This table holds calculated volume per atom, density and maximum zone-centre phonon frequency without LO shift for 7 crystals of space group Cm. The method was PBE, run in CP2K. Mean atomic mass comes from the chemical formula alone. No calculation was needed for it.

| crystal | volume per atom (Å³) | density (g/cm³) | mean atomic mass (u) | max. phonon at Γ, no LO shift (cm⁻¹) |
|---|---|---|---|---|
| LiSbSe2 | 24.6 | 4.844 | 71.7 | 215.70 |
| Ta2As3P | 17.8 | 9.600 | 102.9 | 337.35 |
| VGaSb4Se10 | 29.9 | 4.851 | 87.3 | 348.03 |
| Ga3In2As2P3 | 24.3 | 4.652 | 68.2 | 348.62 |
| SiGe | 22.1 | 3.792 | 50.4 | 470.14 |
| La2LuAlO6 | 15.0 | 6.384 | 57.6 | 611.58 |
| AlIn5P2N4 | 18.1 | 5.487 | 59.9 | 633.03 |

Compare the mean atomic mass with the maximum zone-centre phonon frequency without LO shift. In most cases the crystal whose mean atomic mass is higher has the lower maximum zone-centre phonon frequency without LO shift. AlIn5P2N4 is an exception. Its mean atomic mass is higher than that of SiGe (59.9 u against 50.4 u). Yet its maximum zone-centre phonon frequency without LO shift is higher: 633.03 cm⁻¹ against 470.14 cm⁻¹.